## Crystals of space group P4mm that contain oxygen compared by band gaps

The table below lists the band gaps of 14 crystals of space group P4mm that contain oxygen, as calculated with LDA in Quantum ESPRESSO. All structures used here were previously relaxed with PBE. While the other quantities are calculated, the mean atomic mass is fixed by the chemical formula.

| crystal | mean atomic mass (u) | band gap (eV) |
|---|---|---|
| ZrSnPb2O6 | 72.0 | 2.31 |
| HfTi2Pb3O9 | 69.3 | 1.73 |
| PbZrO3 | 69.3 | 2.13 |
| ZrTiPb2O6 | 64.9 | 1.77 |
| ZrTi2Pb3O9 | 63.5 | 1.80 |
| PbTiO3 | 60.6 | 1.89 |
| Ba2TiSnO6 | 53.7 | 2.07 |
| Ba2ZrTiO6 | 51.0 | 1.73 |
| Mg2ZnHgO4 | 47.3 | 0.00 |
| BaSrTiRuO6 | 47.0 | 0.00 |
| BaTiO3 | 46.6 | 1.72 |
| BaCaTiNbO6 | 41.4 | 0.00 |
| CoAsO3 | 36.4 | 0.00 |
| Mg2ZnCdO4 | 36.3 | 0.34 |

For most pairs of crystals in the table, the one with the higher mean atomic mass also has the larger band gap. The tendency does not hold for HfTi2Pb3O9 and Ba2TiSnO6. With a mean atomic mass of 69.3 u, HfTi2Pb3O9 exceeds Ba2TiSnO6 (53.7 u) in this respect, but its band gap of 1.73 eV is smaller than that of Ba2TiSnO6, which is 2.07 eV.

A further exception is Mg2ZnHgO4, whose mean atomic mass is higher than that of Mg2ZnCdO4 (47.3 u against 36.3 u), yet whose band gap, at 0.00 eV, is smaller than the 0.34 eV found for Mg2ZnCdO4. The 6 crystals that contain lead have a mean band gap of 1.94 eV, against 0.73 eV for the remaining entries.